**Crystals of the CsCl type that contain ruthenium: density of states near the Fermi level and Fermi velocity**

Below are 6 crystals of the CsCl type that contain ruthenium. The density of states near the Fermi level and Fermi velocity in the table come from LDA calculations run in FLEUR. The crystal structures were relaxed with PBEsol beforehand, and these calculations use those geometries. The mean atomic mass follows from the formula alone and was not computed.

<table>
<tr><th>crystal</th><th>DOS within 0.2 eV of the Fermi level (states/eV per atom)</th><th>mean atomic mass (u)</th><th>mean Fermi velocity (×10⁵ m/s)</th></tr>
<tr><td>RuRe</td><td>1.860</td><td>143.64</td><td>3.70</td></tr>
<tr><td>TaRu</td><td>1.541</td><td>141.01</td><td>3.49</td></tr>
<tr><td>GaRu</td><td>0.875</td><td>85.40</td><td>4.91</td></tr>
<tr><td>FeRu</td><td>1.297</td><td>78.46</td><td>4.18</td></tr>
<tr><td>ScRu</td><td>0.896</td><td>73.01</td><td>5.33</td></tr>
<tr><td>AlRu</td><td>0.772</td><td>64.03</td><td>5.70</td></tr>
</table>

The Fermi velocity and the density of states near the Fermi level tend to move in opposite directions in this table. RuRe has a higher Fermi velocity than TaRu (3.70 ×10⁵ m/s vs. 3.49 ×10⁵ m/s), yet the density of states near the Fermi level of RuRe is higher: 1.860 states/eV per atom vs. 1.541 states/eV per atom. The extremes of the density of states near the Fermi level are RuRe at 1.860 states/eV per atom and AlRu at 0.772 states/eV per atom.